We ran PW91 calculations in GPAW 26.7.0 for 16 crystals that contain gallium and report their mean nearest-neighbour distance and band gap in the following table. Unlike the other columns, the mean atomic mass is simply worked out from the formula.

| crystal | structure | mean atomic mass (u) | mean nearest-neighbour distance (Å) | band gap (eV) |
|---|---|---|---|---|
| GaAlN2 | P3m1 | 31 | 1.93 | 2.6 |
| YAl3Ga2N6 | P3m1 | 33 | 1.95 | 2.1 |
| AlGa2N3 | P3m1 | 35 | 1.94 | 2.1 |
| Al2GaP3 | Imm2 | 36 | 2.38 | 1.7 |
| GaAlP2 | P3m1 | 40 | 2.39 | 1.5 |
| GaP | rock salt | 50 | 2.59 | 0.0 |
| GaBAs2 | P3m1 | 58 | 2.22 | 0.0 |
| AlGa2As3 | P3m1 | 65 | 2.49 | 0.5 |
| AlGaSe3 | Cm | 67 | 2.47 | 0.6 |
| Ga3SbAs2 | I-4m2 | 80 | 2.54 | 0.0 |
| GaInAs2 | P3m1 | 84 | 2.56 | 0.0 |
| Ga2SbAs | Pmc2_1 | 84 | 2.55 | 0.0 |
| GaAlSb2 | P-4m2 | 85 | 2.69 | 0.4 |
| GaIn3SbAs3 | Amm2 | 95 | 2.64 | 0.0 |
| GaTe | CsCl type | 99 | 3.20 | 0.0 |
| GaInSb2 | P-4m2 | 107 | 2.74 | 0.0 |

In most cases, the crystal with the higher mean atomic mass also has the larger mean nearest-neighbour distance. An example that does not fit is AlGaSe3, whose mean atomic mass (67 u) is higher than that of GaP (50 u), although its mean nearest-neighbour distance (2.47 Å) is smaller than that of GaP (2.59 Å). A further exception is GaBAs2 compared with GaAlP2. The mean atomic mass of GaBAs2 is higher (58 u versus 40 u), while its mean nearest-neighbour distance is smaller (2.22 Å versus 2.39 Å). The mean nearest-neighbour distance ranges from 1.93 Å for GaAlN2 to 3.20 Å for GaTe.